For 10 crystals of space group Cm the minimum optical phonon frequency and Debye temperature were computed with SevenNet-0, using SevenNet, and the results are listed below.

| crystal | min. optical phonon at Γ (cm⁻¹) | elastic Debye temperature (K) |
|---|---|---|
| Y3Sc2InN6 | 112.02 | 531.93 |
| Al2NiCu | 111.70 | 337.10 |
| Li7AgO4 | 67.26 | 529.66 |
| Sc2GaInO6 | 65.50 | 430.39 |
| Sc2Al3InCu3O12 | 53.56 | 416.17 |
| Al2Ga2Sb3As | 52.58 | 219.53 |
| YSc2InO6 | 52.55 | 355.85 |
| Nb3W3C2N4 | 49.17 | 322.15 |
| CoNi2RuSi8 | 39.15 | 228.19 |
| Cd7Te4Se2S | 21.26 | 144.15 |

Of all the entries, Y3Sc2InN6 comes out with the highest minimum optical phonon frequency (112.02 cm⁻¹) and Cd7Te4Se2S with the lowest (21.26 cm⁻¹). If you compare minimum optical phonon frequencies and Debye temperatures, the crystals with the higher minimum optical phonon frequencies mostly also have the higher Debye temperatures. The trend does not hold everywhere. Al2NiCu has a higher minimum optical phonon frequency than Sc2GaInO6 (111.70 cm⁻¹ vs. 65.50 cm⁻¹), and still its Debye temperature (337.10 K) is lower than that of Sc2GaInO6 (430.39 K). Some of these crystals exist only on paper, and calculations like these do not show whether all of them can be made.